### Crystals of space group Pm: minimum direct gaps

For this report I calculated the minimum direct gaps of 9 crystals of space group Pm, using GLLB-SC in GPAW, and the results are gathered in the table below. Prior to the calculations reported here, each structure was relaxed with r2SCAN. The mean atomic mass is fixed by the formula, so it is not one of the calculated results.

```
crystal      minimum direct gap (eV)  mean atomic mass (u)
Al3InN4                         3.63                  31.5
Hg2Pb6Se5S3                     1.73                 133.5
ZnCd2HgTe4                      0.80                 125.1
ZrTi3O8                         5.44                  30.2
ScAlGa2N4                       4.47                  33.4
ZnCd2HgSe4                      0.85                 100.8
AlGaB4N6                        4.96                  18.7
ZnCd2HgS4                       1.78                  77.4
Si2GeSn3N8                      2.73                  42.6
```

Of the crystals in the table, ZrTi3O8 has the largest minimum direct gap (5.44 eV) and ZnCd2HgTe4 has the smallest minimum direct gap (0.80 eV). On the whole, crystals with a larger minimum direct gap have a lower mean atomic mass, although the pattern is not perfect.

One exception concerns Hg2Pb6Se5S3 and ZnCd2HgTe4. The minimum direct gap is larger for Hg2Pb6Se5S3 (1.73 eV) than for ZnCd2HgTe4 (0.80 eV), while the mean atomic mass of Hg2Pb6Se5S3, at 133.5 u, is higher than that of ZnCd2HgTe4, at 125.1 u. In the series ZnCd2HgS4 1.78 eV, ZnCd2HgSe4 0.85 eV, ZnCd2HgTe4 0.80 eV, only one element changes, moving down its group, and the minimum direct gap falls at each step. The mean minimum direct gap is 1.29 eV for the 4 crystals that contain mercury and 4.25 eV for all the others.